**Computed values of formation energy and volume per atom for crystals of three elements**

For 11 crystals of three elements, the formation energy and volume per atom were computed at the MACE-MPA-0 level with MACE 0.3.16. The results are collected in the table.

<table>
<tr><th>crystal</th><th>formation energy (eV/atom)</th><th>volume per atom (Å³)</th></tr>
<tr><td>ScTaO4 (P2_1)</td><td>-3.32</td><td>11.2</td></tr>
<tr><td>Ga2CdO4 (spinel)</td><td>-1.79</td><td>11.9</td></tr>
<tr><td>InAsO3 (R3m)</td><td>-1.53</td><td>16.1</td></tr>
<tr><td>NaNbS2 (P6_3/mmc)</td><td>-1.24</td><td>18.3</td></tr>
<tr><td>Rb3LiO2 (Pn-3m)</td><td>-0.94</td><td>24.0</td></tr>
<tr><td>ZrHfNi6 (P-6m2)</td><td>-0.48</td><td>13.1</td></tr>
<tr><td>Cd5HgSe6 (P-3m1)</td><td>-0.41</td><td>23.9</td></tr>
<tr><td>ScTi3Al12 (P4mm)</td><td>-0.39</td><td>15.9</td></tr>
<tr><td>Zn3Pd3As2 (Pmm2)</td><td>-0.24</td><td>15.8</td></tr>
<tr><td>BeReN2 (P6_3/mmc)</td><td>-0.13</td><td>8.3</td></tr>
<tr><td>Si5Ge5C2 (Pm)</td><td>0.31</td><td>17.9</td></tr>
</table>

The volume per atom and the formation energy do not appear to be related in any clear way here. The formation energy ranges from -3.32 eV/atom for ScTaO4 to 0.31 eV/atom for Si5Ge5C2. A mean formation energy of -1.90 eV/atom is found for the 4 crystals that contain oxygen, compared with -0.37 eV/atom for the remainder.